Calculations with PET-OMat-S in UPET 0.3.1 gave the distance to the site's neighbours and change in volume per atom shown here. The set covers 9 point defects in crystals that contain antimony.

```
crystal       crystal structure                      defect  mean distance to neighbours (Å)  change in volume (%)
Cr3NiSb4                  P-3m1                    6.25% As                           2.5956                 -1.26
Ga6In2Sb3As5               P3m1   P-doped, cell of 48 atoms                           2.4716                 -0.55
AlInSbAs                    R3m  Ge-doped, cell of 28 atoms                           2.5728                 -0.44
Zn2Sn2Sb3As                  C2  In-doped, cell of 32 atoms                           2.8031                 -0.33
Al3Ga2Sb5                    C2  Si-doped, cell of 30 atoms                           2.6501                 -0.19
In2SbP                     R-3m                      25% Sn                           3.1629                  0.26
Ga3SbAsP                   P3m1  Cd-doped, cell of 24 atoms                           2.5996                  1.16
AlGa3Sb4                   Amm2                    16.7% Pb                           2.9309                  5.00
GaSb                      I-4m2                      25% Sn                           3.0842                  5.59
```

The distance to the site's neighbours spans from 2.4716 Å for P-doped Ga6In2Sb3As5 to 3.1629 Å for In2SbP with 25% Sn. In most cases, where the distance to the site's neighbours is larger, the change in volume per atom is larger. Not all pairs follow the trend. In-doped Zn2Sn2Sb3As has a larger distance to the site's neighbours than Cd-doped Ga3SbAsP (2.8031 Å vs. 2.5996 Å). Its change in volume per atom is smaller, though: -0.33 % vs. 1.16 %. Likewise, In2SbP with 25% Sn does not follow the tendency when set against AlGa3Sb4 with 16.7% Pb. Its distance to the site's neighbours is 3.1629 Å, while AlGa3Sb4 with 16.7% Pb has 2.9309 Å. So In2SbP with 25% Sn has the larger distance to the site's neighbours. Its change in volume per atom of 0.26 % is still smaller than the 5.00 % of AlGa3Sb4 with 16.7% Pb. Mean distance to the site's neighbours: 2.6118 Å for the 4 crystals that contain arsenic, 2.8847 Å for the others.